Table of density, shear modulus and longitudinal speed of sound for crystals of space group Pm-3m

For 10 crystals of space group Pm-3m, we calculated the density, shear modulus and longitudinal speed of sound with PBEsol in VASP, and the results are listed in the table.

```
crystal   density (g/cm³)  shear modulus (GPa)  longitudinal speed of sound (km/s)
Rb4IF3              3.360                  8.9                                 2.9
K8TeSe3             2.426                  8.2                                 3.4
Pb4Se3S             8.189                 30.0                                 3.4
K3AgCl4             2.790                 10.8                                 3.7
K3BrO               2.555                 14.0                                 4.0
Sr3MgSe4            4.484                 30.0                                 4.4
K4ClF3              2.288                 14.4                                 4.4
Hf3VC4             11.515                190.8                                 6.7
Li8SO3              1.927                 45.8                                 8.1
Zr3NbC4             7.026                186.7                                 8.5
```

The shear modulus runs from 8.2 GPa for K8TeSe3 up to 190.8 GPa for Hf3VC4. As a rule, the crystals with a higher longitudinal speed of sound also have a higher shear modulus, though the rule is not strict. The tendency does not hold everywhere. Take K3BrO and Pb4Se3S: K3BrO has the higher longitudinal speed of sound, 4.0 km/s against 3.4 km/s, but its shear modulus of 14.0 GPa is lower than the 30.0 GPa of Pb4Se3S. It helps to group the crystals. Those that contain potassium, 4 in all, have a mean shear modulus of 11.8 GPa, while the others come to 82.0 GPa.